# Crystals that contain sulfur compared by band gaps

For a first look at crystals that contain sulfur, the table shows the band gaps of 10 of them, as calculated with HSE06@PBE in GPAW 26.7.0. Before these calculations, the crystal structures had been relaxed with a different method, PBEsol. The mean atomic mass is worked out from the formula, not from the calculations.

```
crystal     structure  mean atomic mass (u)  band gap (eV)
BaB2S4             Cc                  41.0           3.61
Cd4Pb4SeS7         Cm                  98.9           1.90
Zn3Cd3SeS5       P3m1                  64.4           2.22
Y4S3O3           Pnc2                  50.0           3.77
BeCd2Te2S       I-4m2                  86.8           1.73
Ag6WGeS8           Pm                  72.5           1.76
ZrP2S6           Fdd2                  38.4           3.19
Li2CS2O            Cc                  17.7           3.03
Mg6SO5           P2/m                  21.5           3.21
ZrSO            P-4m2                  46.4           2.86
```

The largest band gap belongs to Y4S3O3 (3.77 eV), and the smallest to BeCd2Te2S (1.73 eV). Crystals with a higher mean atomic mass mostly have a smaller band gap.

The trend is not followed by Y4S3O3 and Li2CS2O. The mean atomic mass of Y4S3O3 is higher (50.0 u, against 17.7 u for Li2CS2O), while the band gap of Y4S3O3, at 3.77 eV, is larger than the 3.03 eV of Li2CS2O. The 3 crystals that contain cadmium have a mean band gap of 1.95 eV. For the others, the mean is 3.06 eV.